For 6 crystals that contain oxygen, the table gives the band gaps as obtained from PBE+D3(BJ) calculations carried out with GPAW. Before these calculations, the structures were relaxed with a different method, PBE. The mean atomic mass is simply obtained from the formula, whereas the other values come from the calculations.

| crystal | structure | band gap (eV) | mean atomic mass (u) |
|---|---|---|---|
| SiO2 | P3_121 | 5.71 | 20.03 |
| Mg3ZnO4 | Pmmm | 2.82 | 25.29 |
| SiGeO4 | C222_1 | 4.26 | 27.45 |
| Ge2N2O | Cmc2_1 | 2.59 | 37.85 |
| LiAgI2O6 | P3 | 1.99 | 46.46 |
| Ga3InO6 | R3 | 1.74 | 42.00 |

The largest band gap in the table belongs to SiO2 (5.71 eV), the smallest to Ga3InO6 (1.74 eV). The mean atomic mass and the band gap run roughly against each other: a higher mean atomic mass usually comes with a smaller band gap. SiGeO4 and Mg3ZnO4 go against this trend. SiGeO4 has the higher mean atomic mass of the two (27.45 u against 25.29 u), yet its band gap, 4.26 eV, is larger than that of Mg3ZnO4, 2.82 eV.